**Gap between filled and empty levels and maximum atomic spin moment of point defects in crystals that contain oxygen**

r2SCAN calculations with GPAW were performed for 15 point defects in crystals that contain oxygen, and the resulting gap between filled and empty levels and maximum atomic spin moment are given in the table.

| crystal | crystal structure | defect | gap between filled and empty levels (eV) | max. spin moment of an atom (μB) |
|---|---|---|---|---|
| LaYO3 | P3m1 | La vacancy, cell of 29 atoms | 0.000 | 0.19 |
| MgZnO2 | Pmmn | 25% Na | 0.000 | 0.12 |
| SiSn6O8 | F-43m | 8.33% Bi | 0.021 | 0.24 |
| ZnO | wurtzite | Rh-doped, cell of 36 atoms | 0.372 | 2.16 |
| LaFe2BiO6 | R3 | Pb-doped, cell of 30 atoms | 0.454 | 3.96 |
| TiSnO3 | P4mm | Bi-doped, cell of 30 atoms | 0.000 | 0.20 |
| Sc2Si2O7 | C2/m | Pb-doped, cell of 33 atoms | 0.508 | 0.24 |
| CoCO3 | R-3c | 12.5% B | 0.000 | 2.73 |
| BPO4 | I-4 | B-on-P antisite, cell of 30 atoms | 1.499 | 0.31 |
| ZrO2 | P4_2/nmc | W-doped, cell of 24 atoms | 1.372 | 1.44 |
| Zn2Co3O8 | P6_3mc | Cu-doped, cell of 26 atoms | 0.000 | 0.69 |
| LuYTa2O8 | C2 | W-doped, cell of 24 atoms | 0.631 | 0.71 |
| AlFeBi2O6 | R3 | Pb-doped, cell of 40 atoms | 0.000 | 4.06 |
| Mg4SiSnO8 | F-43m | 6.25% P | 0.000 | 0.31 |
| ZrHf3O8 | P-42m | Hf vacancy (site 2 of 2), cell of 23 atoms | 0.998 | 0.49 |

The upper end of the maximum atomic spin moment range is occupied by Pb-doped AlFeBi2O6 (4.06 μB) and the lower end by MgZnO2 with 25% Na (0.12 μB). No clear relation between maximum atomic spin moment and gap between filled and empty levels is apparent in this set.